Below are the shear modulus, volume per atom and bulk modulus of 9 crystals of space group Pm-3m. Every value was computed with r2SCAN using the unnamed code.

\begin{tabular}{lrrr}
\hline
crystal & shear modulus (GPa) & volume per atom (Å³) & bulk modulus (GPa) \\
\hline
Hf4CN3 & 182.08 & 11.8 & 275 \\
Ce3ZrO8 & 83.60 & 12.8 & 206 \\
Ti3SnC & 23.15 & 15.1 & 159 \\
Ca3GeN & 40.47 & 22.0 & 61 \\
Y4BiSb3 & 39.46 & 30.3 & 62 \\
Ca3GeP & 24.11 & 30.9 & 38 \\
Y4Bi3Sb & 37.39 & 31.1 & 60 \\
Ca3GeAs & 21.31 & 32.7 & 35 \\
K4I3Cl & 7.15 & 41.8 & 13 \\
\hline
\end{tabular}

A higher shear modulus tends to go with a higher bulk modulus, although not in every case. One exception is Ca3GeN against Ti3SnC: Ca3GeN has the higher shear modulus (40.47 GPa against 23.15 GPa), yet its bulk modulus is lower, at 61 GPa compared with 159 GPa. Replacing one element by the one below it in its group gives the series Ca3GeN 40.47 GPa, Ca3GeP 24.11 GPa, Ca3GeAs 21.31 GPa, and the shear modulus drops each time.